Volume per atom and density across a set of crystals that contain arsenic

We calculated the volume per atom and density of 16 crystals that contain arsenic with PBE+D3(BJ), using CP2K. The results are shown in the table below. The mean atomic mass is given for reference. It follows from the formula and is not something the calculations produce.

| crystal | structure | volume per atom (Å³) | mean atomic mass (u) | density (g/cm³) |
|---|---|---|---|---|
| BaZnAsI | Pmm2 | 37.873 | 101 | 4.43 |
| AlIn2SbAs2 | P3m1 | 28.720 | 88 | 5.09 |
| GaIn3As4 | P-43m | 27.395 | 89 | 5.41 |
| GaInAs2 | P-4m2 | 25.941 | 84 | 5.35 |
| Al4SbAs3 | Pmm2 | 24.299 | 57 | 3.88 |
| In5AsP3N | P1 | 24.044 | 76 | 5.22 |
| Ga5SbAs3P | Cm | 23.643 | 73 | 5.10 |
| Hg2AsF | P3m1 | 23.480 | 124 | 8.75 |
| CuAgAs2Se2 | Pmn2_1 | 23.366 | 80 | 5.68 |
| GaAlAs2 | Pm | 23.039 | 62 | 4.44 |
| Ga4As3P | P-4m2 | 22.382 | 67 | 4.96 |
| Ga4As3P | I-42m | 22.370 | 67 | 4.96 |
| AlInBAs3 | Cm | 21.040 | 63 | 4.96 |
| Al4AsP3 | R3m | 20.899 | 34 | 2.74 |
| Al2AsP | P4/mmm | 16.873 | 40 | 3.93 |
| AlGaB2As2N2 | Pmm2 | 15.348 | 37 | 4.01 |

Among these crystals, the volume per atom is largest for BaZnAsI, where it reaches 37.873 Å³. It is smallest for AlGaB2As2N2, at 15.348 Å³. Comparing any two crystals in the table, the one with the higher mean atomic mass will usually have the larger volume per atom too. This is a general pattern rather than a rule without exceptions. Hg2AsF does not follow this pattern. Its mean atomic mass of 124 u is higher than the 84 u of GaInAs2, yet its volume per atom, 23.480 Å³, is smaller than that of GaInAs2 (25.941 Å³).